**Ionisation energy, mean nearest-neighbour distance and surface energy for a set of films with (010) faces**

For 8 films with (010) faces, the table gives the ionisation energy, mean nearest-neighbour distance and surface energy as obtained from PBEsol calculations carried out with VASP.

<table>
<tr><th>crystal</th><th>crystal structure</th><th>film</th><th>ionisation energy (eV)</th><th>mean nearest-neighbour distance (Å)</th><th>surface energy (J/m²)</th></tr>
<tr><td>ZnHg2Te2S(010)</td><td>Imm2</td><td>8.8 Å</td><td>4.87</td><td>2.56</td><td>0.214</td></tr>
<tr><td>BaSnO2(010)</td><td>P2_1/c</td><td>5.5 Å</td><td>3.51</td><td>2.18</td><td>0.241</td></tr>
<tr><td>BaSn2PbS4(010)</td><td>C2/m</td><td>8.4 Å</td><td>4.04</td><td>2.68</td><td>0.296</td></tr>
<tr><td>Cs2BrClO6(010)</td><td>Cm</td><td>12.8 Å</td><td>6.50</td><td>1.90</td><td>0.154</td></tr>
<tr><td>BaSbBr(010)</td><td>Fdd2</td><td>12.8 Å</td><td>3.47</td><td>2.99</td><td>0.315</td></tr>
<tr><td>Sr3P4(010)</td><td>Fdd2</td><td>4.3 Å</td><td>3.28</td><td>2.57</td><td>0.611</td></tr>
<tr><td>Sb2TeSeS(010)</td><td>P2_1/m</td><td>8.1 Å</td><td>4.98</td><td>2.56</td><td>0.291</td></tr>
<tr><td>ZrHfO4(010)</td><td>P2_1/m</td><td>3.6 Å</td><td>6.14</td><td>1.98</td><td>0.987</td></tr>
</table>

As a rule, though not always, a crystal with a higher ionisation energy has a smaller mean nearest-neighbour distance. ZnHg2Te2S(010) and BaSnO2(010) go against this trend. ZnHg2Te2S(010) has the higher ionisation energy of the two (4.87 eV against 3.51 eV), yet its mean nearest-neighbour distance, 2.56 Å, is larger than that of BaSnO2(010), 2.18 Å. The largest mean nearest-neighbour distance in the table belongs to BaSbBr(010) (2.99 Å), the smallest to Cs2BrClO6(010) (1.90 Å).